# Numerical experiment: ionisation energy, electron affinity and band gap of films that contain tellurium

In this experiment 8 films that contain tellurium were calculated with PBE+D3 in GPAW, and their ionisation energy, electron affinity and band gap are set out below. No relaxation was performed at this stage. The structures had already been relaxed with PBE.

```
crystal           crystal structure    film  ionisation energy (eV)  electron affinity (eV)  band gap (eV)
CdTe(10-10)                wurtzite  12.1 Å                     5.3                   4.068            1.2
MgZnCdTe3(11-20)               P3m1   6.8 Å                     5.4                   3.590            1.8
CdHgTeSe(11-20)                 R3m   4.6 Å                     5.3                   3.542            1.8
ZnCdTe2(11-20)                 P3m1   6.7 Å                     5.4                   3.512            1.9
Cd2TeSe(11-20)                 P3m1   4.5 Å                     5.7                   3.587            2.1
Zn2TeSe(11-20)                 P3m1   8.4 Å                     5.6                   3.699            1.9
CsKTe3(110)                  Cmc2_1   6.9 Å                     4.3                   3.194            1.1
Ga2Te3(010)                      Cc  12.9 Å                     4.6                   4.049            0.6
```

The ionisation energy and the band gap broadly go together: crystals whose ionisation energy is higher mostly have a larger band gap. The tendency fails for Ga2Te3(010) relative to CsKTe3(110): the ionisation energy is higher for Ga2Te3(010) (4.6 eV, as against 4.3 eV), whereas the band gap is smaller (0.6 eV, as against 1.1 eV).